This entry gives density and band gap for 14 crystals of space group R3m that contain tellurium. The values come from r2SCAN+rVV10 calculations in VASP. Unlike the other columns, the mean atomic mass is derived from the formula.

| crystal | density (g/cm³) | mean atomic mass (u) | band gap (eV) |
|---|---|---|---|
| WTe2 | 9.37 | 146.35 | 1.071 |
| Ge2Bi4Te5Se3 | 7.54 | 132.58 | 0.000 |
| WTeSe | 9.37 | 130.14 | 0.998 |
| ReTeS | 9.08 | 115.29 | 0.000 |
| WTeS | 8.90 | 114.50 | 0.770 |
| SnTeSe | 6.53 | 108.43 | 0.000 |
| ScBiTeSe2 | 6.32 | 107.90 | 1.042 |
| Sb2TeSe2 | 6.06 | 105.81 | 0.524 |
| MoTeSe | 7.26 | 100.84 | 0.824 |
| SiPbTeC | 5.84 | 93.72 | 0.386 |
| ScAsTe2Se | 5.68 | 90.81 | 0.570 |
| ScSbTeSe2 | 5.49 | 90.45 | 0.895 |
| ScAsTeSe2 | 5.38 | 81.08 | 0.433 |
| Sc2TeSe2 | 4.81 | 75.09 | 0.678 |

In this table, density and band gap show no clear relation. For ScAsTeSe2 0.433 eV, ScSbTeSe2 0.895 eV, ScBiTeSe2 1.042 eV, only one element differs, going down its group. Each step raises the band gap.

Not every crystal here is known to be makeable. Some are only hypothetical.